## Calculated density, density of states near the Fermi level and formation energy of crystals that contain sulfur

What follows are 9 crystals that contain sulfur with their density, density of states near the Fermi level and formation energy. Every value comes from our own r2SCAN+D3(BJ) calculations in VASP.

```
crystal      structure  density (g/cm³)  DOS within 0.2 eV of the Fermi level (states/eV per atom)  formation energy (eV/atom)
TaSnSe2S2           Pm             6.06                                                      0.385                      −0.755
AsS          rock salt             4.81                                                      0.589                       0.207
AsS          NiAs type             4.84                                                      0.434                       0.306
TaMoTe2S2         P3m1             7.45                                                      0.532                      −0.697
HfWS4            P-6m2             6.85                                                      0.201                      −1.231
ReWS4            P-6m2             7.67                                                      0.580                      −0.677
WSnS4               Cm             5.73                                                      0.254                      −0.421
Ge3Se4S2         P-3m1             5.08                                                      0.130                      −0.217
CuS        zinc blende             4.70                                                      0.781                      −0.305
```

The highest density belongs to ReWS4, with 7.67 g/cm³, and the lowest density to CuS, with 4.70 g/cm³. Crystals with a higher formation energy tend to have a lower density, though this is a tendency and not a strict rule. For AsS (NiAs type) and CuS the rule breaks down. The formation energy is 0.306 eV/atom for AsS (NiAs type) and −0.305 eV/atom for CuS, while the density is 4.84 g/cm³ for AsS (NiAs type) and 4.70 g/cm³ for CuS, so the density of AsS (NiAs type) is higher. ReWS4 and TaSnSe2S2 are another exception: ReWS4 has the higher formation energy (−0.677 eV/atom against −0.755 eV/atom), yet its density is higher (7.67 g/cm³ against 6.06 g/cm³). The mean density is 6.75 g/cm³ among the 3 crystals that contain tungsten and 5.49 g/cm³ among the rest.